# Calculated volumes per atom of crystals that contain silver

We calculate the volumes per atom of 13 crystals that contain silver with PBEsol, using Quantum ESPRESSO, and collect the values in the table below. Unlike the other values, the mean atomic mass follows from the formula and requires no calculation. Some of these crystals exist only on paper, and calculations of this kind do not show which of them can be made.

```json
[
  {"crystal": "Na3AgF4", "structure": "Pm-3m", "mean atomic mass (u)": 31.60, "volume per atom (Å³)": 13.414},
  {"crystal": "NaAgF2", "structure": "P4/mmm", "mean atomic mass (u)": 42.21, "volume per atom (Å³)": 13.994},
  {"crystal": "Rb2MnAgF6", "structure": "Fm-3m", "mean atomic mass (u)": 44.77, "volume per atom (Å³)": 15.764},
  {"crystal": "AlAgS2", "structure": "P3m1", "mean atomic mass (u)": 49.74, "volume per atom (Å³)": 17.876},
  {"crystal": "AgNbO3", "structure": "C2/m", "mean atomic mass (u)": 49.75, "volume per atom (Å³)": 16.101},
  {"crystal": "InAg5AsO6", "structure": "P312", "mean atomic mass (u)": 63.47, "volume per atom (Å³)": 13.212},
  {"crystal": "Ni3Cu7Ag2", "structure": "P-4m2", "mean atomic mass (u)": 69.72, "volume per atom (Å³)": 11.921},
  {"crystal": "In3Ni6CuAg2", "structure": "P-6m2", "mean atomic mass (u)": 81.33, "volume per atom (Å³)": 15.403},
  {"crystal": "TaCu2AgSe4", "structure": "P-42m", "mean atomic mass (u)": 91.47, "volume per atom (Å³)": 23.828},
  {"crystal": "LiGa2AgTe4", "structure": "I-4", "mean atomic mass (u)": 95.58, "volume per atom (Å³)": 29.534},
  {"crystal": "CaAg5", "structure": "P6/mmm", "mean atomic mass (u)": 96.57, "volume per atom (Å³)": 20.123},
  {"crystal": "In2AgSn2", "structure": "I4mm", "mean atomic mass (u)": 114.99, "volume per atom (Å³)": 23.863},
  {"crystal": "In2Ag2Bi", "structure": "Cm", "mean atomic mass (u)": 130.87, "volume per atom (Å³)": 22.450}
]
```

Where the volume per atom is larger, the mean atomic mass is mostly higher too. Rb2MnAgF6 and Ni3Cu7Ag2 go against this tendency: Rb2MnAgF6 has the larger volume per atom (15.764 Å³ against 11.921 Å³), yet its mean atomic mass is lower (44.77 u against 69.72 u). The mean volume per atom is 14.391 Å³ among the 3 crystals that contain fluorine and 19.431 Å³ among the others.